Minimum optical phonon frequency, formation energy and Young's modulus of crystals of four elements

Below are the minimum optical phonon frequency, formation energy and Young's modulus of 17 crystals of four elements. They come from PET-MAD-S 1.6 calculations in UPET 0.3.1. The mean atomic mass is not a calculated result. It follows from the formula.

```
crystal      structure  mean atomic mass (u)  min. optical phonon at Γ (cm⁻¹)  formation energy (eV/atom)  Young's modulus (GPa)
CdSnPbSe3         P3m1                 112.5                             46.0                      -0.580                     56
GeSn2Te2Se       P-3m1                 107.4                            -51.1                      -0.230                     65
Cd5HgTeSe5          Cm                 107.1                             22.9                      -0.641                     39
TaNbCu6Te8       P-42m                 104.7                             32.5                      -0.349                     48
Zn3Hg5Se4S4         Cm                 102.7                             11.5                      -0.463                     47
Ti2Pt2SiGe         R3m                  97.8                             82.9                      -1.006                    181
TaWCN               Cm                  97.7                            167.7                      -0.638                    465
Cd3TeSeS            Cm                  96.0                             36.2                      -0.707                     38
BaLaAuSi3         Amm2                  92.9                             39.8                      -0.696                     93
MgZn2Hg3S6        P3m1                  79.1                             19.1                      -0.701                     51
RuWCN           Pmn2_1                  77.7                            120.5                       0.058                    168
GaBSbAs            R3m                  69.3                             76.1                      -0.034                    141
Ba2Li2CS         P-6m2                  55.4                             52.5                      -0.527                     56
ZrHfTi2N4         Pmm2                  52.7                            155.9                      -1.883                    433
Mg6TeSe3S2        P3m1                  47.9                             31.4                      -1.452                     47
YAl2InN4          P3m1                  39.2                             60.6                      -1.094                    116
AlB2PN2           Imm2                  17.9                            135.7                      -0.811                    148
```

Young's modulus and minimum optical phonon frequency mostly rise together. A higher Young's modulus usually comes with a higher minimum optical phonon frequency. Compare GeSn2Te2Se with Cd3TeSeS. The Young's modulus of GeSn2Te2Se is higher, at 65 GPa against 38 GPa. But its minimum optical phonon frequency is lower, at -51.1 cm⁻¹ against 36.2 cm⁻¹. For the 5 crystals that contain nitrogen, the Young's modulus averages 266 GPa. The remaining crystals average 72 GPa. For Young's modulus, TaWCN stands at the top with 465 GPa. Cd3TeSeS stands at the bottom with 38 GPa. In the phonon table, a negative frequency represents an imaginary one. An imaginary frequency implies that the structure is unstable in this form.